The table lists 11 hydrogen interstitials together with their maximum shift of a host atom and defect formation energy. All values were calculated with MACE-MPA-0+D3(BJ) in MACE 0.3.16.

```json
[
  {"crystal": "Zn6Te2SeS3", "crystal structure": "Pmm2", "defect": "H interstitial, cell of 25 atoms", "max. shift of a host atom (Å)": 0.293, "defect formation energy (eV)": 1.367},
  {"crystal": "MgZnO2", "crystal structure": "P-4m2", "defect": "H interstitial, cell of 33 atoms", "max. shift of a host atom (Å)": 0.329, "defect formation energy (eV)": 1.004},
  {"crystal": "SrO", "crystal structure": "rock salt", "defect": "H interstitial, cell of 33 atoms", "max. shift of a host atom (Å)": 0.163, "defect formation energy (eV)": 0.749},
  {"crystal": "Mg4SiSnO8", "crystal structure": "F-43m", "defect": "H interstitial, cell of 29 atoms", "max. shift of a host atom (Å)": 0.243, "defect formation energy (eV)": 0.581},
  {"crystal": "Zr2Hf3Se10", "crystal structure": "P-3m1", "defect": "H interstitial, cell of 46 atoms", "max. shift of a host atom (Å)": 0.170, "defect formation energy (eV)": 0.537},
  {"crystal": "GaInS2", "crystal structure": "P-6m2", "defect": "H interstitial, cell of 33 atoms", "max. shift of a host atom (Å)": 0.219, "defect formation energy (eV)": 0.395},
  {"crystal": "ZrHf3O8", "crystal structure": "P1", "defect": "H interstitial, cell of 37 atoms", "max. shift of a host atom (Å)": 0.289, "defect formation energy (eV)": 0.062},
  {"crystal": "Sn3Se5S", "crystal structure": "P31m", "defect": "H interstitial, cell of 28 atoms", "max. shift of a host atom (Å)": 0.208, "defect formation energy (eV)": -0.015},
  {"crystal": "Mg2SnO4", "crystal structure": "spinel", "defect": "H interstitial, cell of 29 atoms", "max. shift of a host atom (Å)": 0.252, "defect formation energy (eV)": -0.152},
  {"crystal": "CdH2O2", "crystal structure": "P-3m1", "defect": "H interstitial, +1% biaxial strain in the (0001) plane, cell of 46 atoms", "max. shift of a host atom (Å)": 0.861, "defect formation energy (eV)": -0.265},
  {"crystal": "HfGeO4", "crystal structure": "Cmmm", "defect": "H interstitial, cell of 25 atoms", "max. shift of a host atom (Å)": 0.294, "defect formation energy (eV)": -0.386}
]
```

We find no clear trend connecting defect formation energy and maximum shift of a host atom for these crystals. The H interstitial in CdH2O2 has the largest maximum shift of a host atom in the table, 0.861 Å. At the other end, the H interstitial in SrO has the smallest maximum shift of a host atom, 0.163 Å.